### Computed mean nearest-neighbour distance and surface energy, films that contain chromium

Below are mean nearest-neighbour distance and surface energy for 11 films that contain chromium. All values come from MACE-MPA-0 calculations run in MACE 0.3.16.

```
crystal         crystal structure    film  mean nearest-neighbour distance (Å)  surface energy (J/m²)
MnCrB8(100)                  C2/m   5.4 Å                                1.738                  3.468
Li2CrO3(001)                 C2/c   7.0 Å                                1.827                  1.182
CrB(110)                 I4_1/amd   6.1 Å                                1.923                  3.027
TiCrC2(11-20)                R-3m   4.4 Å                                1.976                  2.918
HfTiCrN3(110)                I4mm   8.6 Å                                2.056                  1.153
ZrCrN2(110)                P4/mmm   6.6 Å                                2.126                  1.109
TiCrAlC(10-10)              P-3m1   7.7 Å                                2.133                  2.700
CrFeSi2(001)                 P2_1  13.5 Å                                2.296                  2.565
CrAgS2(11-20)                 R3m   3.5 Å                                2.321                  0.352
TiCrSe2(10-10)              P-3m1   6.4 Å                                2.576                  0.421
CrSb2(101)                 I4/mcm  10.8 Å                                2.774                  0.469
```

A larger mean nearest-neighbour distance tends to come with a lower surface energy. TiCrC2(11-20) and Li2CrO3(001) go against this. TiCrC2(11-20) has the larger mean nearest-neighbour distance (1.976 Å against 1.827 Å), yet its surface energy, 2.918 J/m², is higher than that of Li2CrO3(001), 1.182 J/m². The tendency likewise fails for TiCrAlC(10-10) and HfTiCrN3(110). With 2.133 Å against 2.056 Å, TiCrAlC(10-10) has the larger mean nearest-neighbour distance, while its surface energy (2.700 J/m²) is higher than that of HfTiCrN3(110) (1.153 J/m²). The mean nearest-neighbour distance hardly separates CrFeSi2(001) (2.296 Å) from CrAgS2(11-20) (2.321 Å), while the surface energy does, with 2.565 J/m² against 0.352 J/m². The surface energy ranges from 0.352 J/m² for CrAgS2(11-20) to 3.468 J/m² for MnCrB8(100).